For 14 films that contain aluminium, the electron affinity, surface energy and band gap were calculated with PBEsol using GPAW 26.7.0, and the results are collected in the table.

<table>
<tr><th>crystal</th><th>crystal structure</th><th>film</th><th>electron affinity (eV)</th><th>surface energy (J/m²)</th><th>band gap (eV)</th></tr>
<tr><td>Al2SbAs(11-20)</td><td>P3m1</td><td>6.3 Å</td><td>4.59</td><td>0.63</td><td>0.5</td></tr>
<tr><td>Al3In3SbAs3P2(10-10)</td><td>P31m</td><td>18.6 Å</td><td>3.95</td><td>0.59</td><td>1.0</td></tr>
<tr><td>Al2SiO5(001)</td><td>Cmcm</td><td>4.5 Å</td><td>2.49</td><td>1.91</td><td>2.8</td></tr>
<tr><td>YAlO3(100)</td><td>Pnma</td><td>5.3 Å</td><td>2.52</td><td>1.54</td><td>3.3</td></tr>
<tr><td>YScAlN3(11-20)</td><td>P3m1</td><td>6.4 Å</td><td>2.05</td><td>2.09</td><td>1.4</td></tr>
<tr><td>AlGaIn2As4(010)</td><td>Cm</td><td>6.2 Å</td><td>4.77</td><td>0.67</td><td>0.3</td></tr>
<tr><td>Al3Sb2As(11-20)</td><td>P3m1</td><td>4.2 Å</td><td>3.79</td><td>0.54</td><td>1.5</td></tr>
<tr><td>AlAs(110)</td><td>zinc blende</td><td>6.1 Å</td><td>5.15</td><td>0.86</td><td>0.2</td></tr>
<tr><td>Ga3AlAs4(11-20)</td><td>P3m1</td><td>8.0 Å</td><td>3.92</td><td>0.63</td><td>1.4</td></tr>
<tr><td>AlInAsP(010)</td><td>Pm</td><td>10.2 Å</td><td>4.46</td><td>0.71</td><td>0.8</td></tr>
<tr><td>AlBN2(010)</td><td>Cm</td><td>4.0 Å</td><td>3.77</td><td>2.74</td><td>1.1</td></tr>
<tr><td>Al3SbAs2(010)</td><td>Imm2</td><td>18.6 Å</td><td>4.40</td><td>0.81</td><td>0.5</td></tr>
<tr><td>Al5As4P(010)</td><td>Cm</td><td>4.0 Å</td><td>3.81</td><td>0.69</td><td>1.9</td></tr>
<tr><td>AlPO4(001)</td><td>P2_1</td><td>13.4 Å</td><td>3.15</td><td>0.84</td><td>4.7</td></tr>
</table>

A larger band gap tended to go with a smaller electron affinity in this set. The tendency did not hold for AlPO4(001) and YScAlN3(11-20). Although the band gap of AlPO4(001) was larger (4.7 eV, compared with 1.4 eV), its electron affinity came out larger (3.15 eV, compared with 2.05 eV). The largest electron affinity in the table was found for AlAs(110) (5.15 eV), the smallest electron affinity for YScAlN3(11-20) (2.05 eV).